Listed below are 19 crystals of three elements with their volume per atom and maximum zone-centre phonon frequency without LO shift. All values were calculated with PBEsol, using VASP.

| crystal | volume per atom (Å³) | max. phonon at Γ, no LO shift (cm⁻¹) |
|---|---|---|
| VMnC2 (P-6m2) | 8.2 | 752.1 |
| KCuH3 (cubic perovskite) | 9.9 | 1005.9 |
| TiGeO4 (Pmmm) | 9.9 | 820.9 |
| MgWO4 (P2/c) | 11.0 | 901.7 |
| CdCoO2 (P4/mmm) | 11.3 | 453.8 |
| NbCo2Cu (P4/mmm) | 11.9 | 267.9 |
| CdPdO3 (Cc) | 13.1 | 683.7 |
| Ta2CoNi (Pmmm) | 13.7 | 226.8 |
| HfPtSi (Pnma) | 15.7 | 395.7 |
| In3CoNi2 (Cmmm) | 16.7 | 258.1 |
| Li4I2O (I4/mmm) | 17.9 | 568.1 |
| ScInAg2 (Heusler) | 18.6 | 200.6 |
| InAu4Bi (R3) | 20.1 | 184.8 |
| Ga5InP6 (P3m1) | 20.9 | 384.0 |
| KNbS3 (Amm2) | 23.0 | 419.7 |
| Y3Mg2Al (P-3m1) | 25.0 | 242.3 |
| YAlAs2 (P3m1) | 27.8 | 327.9 |
| WSnTe8 (P422) | 32.5 | 171.6 |
| PbBrCl (Cmmm) | 35.0 | 218.4 |

Of the crystals listed, KCuH3 has the highest maximum zone-centre phonon frequency without LO shift (1005.9 cm⁻¹). The lowest belongs to WSnTe8 (171.6 cm⁻¹). A higher maximum zone-centre phonon frequency without LO shift tends to go with a smaller volume per atom, though not in every case. KNbS3 and Ta2CoNi are an exception. The maximum zone-centre phonon frequency without LO shift of KNbS3, 419.7 cm⁻¹, exceeds that of Ta2CoNi, 226.8 cm⁻¹, yet the volume per atom of KNbS3 is larger: 23.0 Å³ against 13.7 Å³. Mean maximum zone-centre phonon frequency without LO shift: 685.6 cm⁻¹ for the 5 crystals that contain oxygen, 361.1 cm⁻¹ for the rest.